Band gap and maximum zone-centre phonon frequency without LO shift of crystals that contain nitrogen

The table below lists the band gap and maximum zone-centre phonon frequency without LO shift of 12 crystals that contain nitrogen. All values were calculated with r2SCAN in the unnamed plane-wave code.

\begin{tabular}{lrr}
\hline
crystal & band gap (eV) & max. phonon at Γ, no LO shift (cm⁻¹) \\
\hline
Ge2SiN4 (R3m) & 2.51 & 908 \\
Al3InN4 (Amm2) & 2.42 & 752 \\
Sc3AlGaN5 (Cm) & 1.06 & 720 \\
AlIn3N4 (P-43m) & 0.84 & 647 \\
Ga3In2N5 (R3m) & 0.53 & 717 \\
Sr6SeCN2 (P4/mmm) & 0.34 & 471 \\
TiMo3N4 (Pm-3m) & 0.00 & 445 \\
In6AsPN4 (P3m1) & 0.00 & 547 \\
Ta2Nb3N5 (P-6m2) & 0.00 & 628 \\
Zr2HfNbN4 (P-6m2) & 0.00 & 653 \\
VW2N3 (P-6m2) & 0.00 & 565 \\
TaVN (P4/nmm) & 0.00 & 554 \\
\hline
\end{tabular}

When the crystals were compared, those with a higher maximum zone-centre phonon frequency without LO shift mostly also had a larger band gap. Ta2Nb3N5 and Sr6SeCN2 went against this. With 628 cm⁻¹, Ta2Nb3N5 had a higher maximum zone-centre phonon frequency without LO shift than Sr6SeCN2, which had 471 cm⁻¹. Even so, the band gap of Ta2Nb3N5, 0.00 eV, was smaller than that of Sr6SeCN2, 0.34 eV. The highest maximum zone-centre phonon frequency without LO shift in the table was found for Ge2SiN4, at 908 cm⁻¹, while the lowest maximum zone-centre phonon frequency without LO shift was that of TiMo3N4, at 445 cm⁻¹.